# Table of density, band gap and mean nearest-neighbour distance for crystals of space group I-4m2 that contain antimony

For 9 crystals of space group I-4m2 that contain antimony, the density, band gap and mean nearest-neighbour distance were calculated with PBE, using SIESTA 5.4.2, and are collected in the table below. With PBE, the calculated volumes are usually slightly too large, so the densities come out slightly too low. Not all of these crystals are known to exist outside of calculations, and results of this kind do not decide whether they can be made.

| crystal | density (g/cm³) | band gap (eV) | mean nearest-neighbour distance (Å) |
|---|---|---|---|
| B3SbP2 | 4.3 | 0.557 | 2.053 |
| AlGa2Sb2N | 5.0 | 0.000 | 2.414 |
| Al3SbP2 | 3.1 | 1.075 | 2.466 |
| Ga3SbP2 | 4.5 | 0.334 | 2.473 |
| Al3SbAs2 | 3.8 | 1.135 | 2.545 |
| CaFeCoSb2 | 6.3 | 0.000 | 2.706 |
| Al3Ga2In2Sb7 | 4.8 | 0.206 | 2.737 |
| GaSb | 6.4 | 0.000 | 2.905 |
| PbSb | 8.5 | 0.000 | 3.239 |

Along the series B3SbP2 0.557 eV, Al3SbP2 1.075 eV, Ga3SbP2 0.334 eV, where one element moves down its group, the band gap does not change in one direction throughout. Crystals with a larger band gap tend to have a lower density, though not without exception. The trend does not hold for Al3SbAs2 and Al3SbP2. Although Al3SbAs2 has the larger band gap, 1.135 eV compared with 1.075 eV, its density of 3.8 g/cm³ is higher than that of Al3SbP2, 3.1 g/cm³.